Surface energy, mean nearest-neighbour distance and ionisation energy of films that contain oxygen

For 18 films that contain oxygen I ran PBE calculations in the unnamed code to get the surface energy, mean nearest-neighbour distance and ionisation energy. The values are in the table.

| crystal | crystal structure | film | surface energy (J/m²) | mean nearest-neighbour distance (Å) | ionisation energy (eV) |
|---|---|---|---|---|---|
| CdSn2O3(100) | C2/m | 13.7 Å | 0.5 | 2.1626 | 4.207 |
| LaAgO2(11-20) | P6_3/mmc | 7.7 Å | 0.6 | 2.1035 | 4.305 |
| RbBiO2(001) | C2/c | 10.1 Å | 0.2 | 2.2754 | 4.342 |
| InCuO2(11-20) | P6_3/mmc | 8.4 Å | 0.8 | 1.9148 | 4.601 |
| HfVO4(110) | I4_1md | 7.1 Å | 0.7 | 1.8841 | 4.750 |
| In2CO(11-20) | R3m | 7.4 Å | 0.9 | 2.1499 | 4.819 |
| MgGeO3(0001) | R-3 | 4.6 Å | 0.9 | 1.9144 | 5.034 |
| AlBiO3(11-20) | R3c | 5.4 Å | 0.7 | 1.8933 | 5.094 |
| Sr2ZrTiO6(100) | I4/m | 8.5 Å | 1.0 | 2.0591 | 5.948 |
| Zn2CdO3(100) | Cmc2_1 | 5.1 Å | 0.9 | 1.9451 | 6.371 |
| In2O3(0001) | R-3c | 9.8 Å | 1.0 | 2.1022 | 6.425 |
| Si2N2O(010) | Cmc2_1 | 11.1 Å | 2.0 | 1.6600 | 6.567 |
| SnO2(100) | P4_2/nmc | 14.4 Å | 0.8 | 2.0742 | 6.638 |
| TaVO5(100) | Pmn2_1 | 3.8 Å | 0.4 | 1.7600 | 6.947 |
| SnSiO4(010) | Cmmm | 16.3 Å | 1.1 | 1.8598 | 7.128 |
| AgReO4(001) | I4_1/a | 11.6 Å | 0.2 | 1.8752 | 7.446 |
| Al2O3(10-11) | R-3c | 6.0 Å | 1.1 | 1.8227 | 8.066 |
| CO2(001) | P4_12_12 | 12.7 Å | −0.7 | 1.3468 | 9.152 |

The ionisation energy runs from 4.207 eV for CdSn2O3(100) up to 9.152 eV for CO2(001). On the whole the ionisation energy falls as the mean nearest-neighbour distance rises, with some exceptions. I note In2O3(0001) as an exception. Against HfVO4(110), it has the larger mean nearest-neighbour distance (2.1022 Å against 1.8841 Å), while its ionisation energy is higher (6.425 eV against 4.750 eV). HfVO4(110) and SnSiO4(010) have nearly the same mean nearest-neighbour distance (1.8841 Å and 1.8598 Å), but clearly different ionisation energies (4.750 eV and 7.128 eV).